### Calculated gap between filled and empty levels and change in volume per atom for point defects in crystals that contain oxygen

For 9 point defects in crystals that contain oxygen, the gap between filled and empty levels and change in volume per atom were calculated with r2SCAN+D3(BJ)-ATM, using the unnamed plane-wave code, and are collected in the following table.

```
crystal,crystal structure,defect,gap between filled and empty levels (eV),change in volume (%)
NbInO4,P2/c,"Si-doped, cell of 24 atoms",0.1,-5.78
Al3InO6,R3,"Ge-doped, cell of 40 atoms",0.0,1.59
Sc2Ge2O7,C2/m,"Sn-doped, cell of 33 atoms",4.7,1.85
La3SbO3,C2/m,25% Ge,0.0,-0.43
MgZnO2,Pmc2_1,"Y-doped, cell of 32 atoms",0.0,3.66
KNbO3,P4mm,"Se-doped, cell of 40 atoms",1.0,4.42
CaGa2O4,spinel,"Na-doped, cell of 28 atoms",0.0,-0.65
CaO,rock salt,"Si-doped, cell of 32 atoms",0.0,6.05
HfO2,Pbca,6.25% Zr,4.5,0.14
```

When the crystals are compared by change in volume per atom and by gap between filled and empty levels, no clear connection between the two is found.